**Density and volume per atom of selected crystals of space group Imm2 that contain tellurium**

The table lists the density and volume per atom of 8 crystals of space group Imm2 that contain tellurium, calculated at the Stillinger-Weber level with LAMMPS. Values of the mean atomic mass follow from the formula of each crystal and are not calculation results.

```
crystal      mean atomic mass (u)  density (g/cm³)  volume per atom (Å³)
Zn3Cd2Te4Se                   101            5.726                  29.3
Zn2Cd3Te5                     111            5.809                  31.6
Cd3TeSeS                       96            5.565                  28.6
Cd5Te4S                       110            5.741                  31.9
Zn3Cd4Te7                     110            5.800                  31.5
ZnCd4Te5                      115            5.841                  32.8
Cd4HgTe3Se2                   119            6.316                  31.3
Cd2HgTe3                      135            6.601                  33.9
```

The volume per atom ranges from 28.6 Å³ for Cd3TeSeS to 33.9 Å³ for Cd2HgTe3. With some exceptions, the crystals with a larger volume per atom also show a higher mean atomic mass. A counterexample is given by Cd5Te4S and Cd4HgTe3Se2. With a volume per atom of 31.9 Å³, Cd5Te4S exceeds Cd4HgTe3Se2 (31.3 Å³) in this respect, but its mean atomic mass, 110 u, is lower than the 119 u found for Cd4HgTe3Se2. The 3 crystals that contain selenium have a mean volume per atom of 29.7 Å³, compared with 32.3 Å³ for the remaining entries.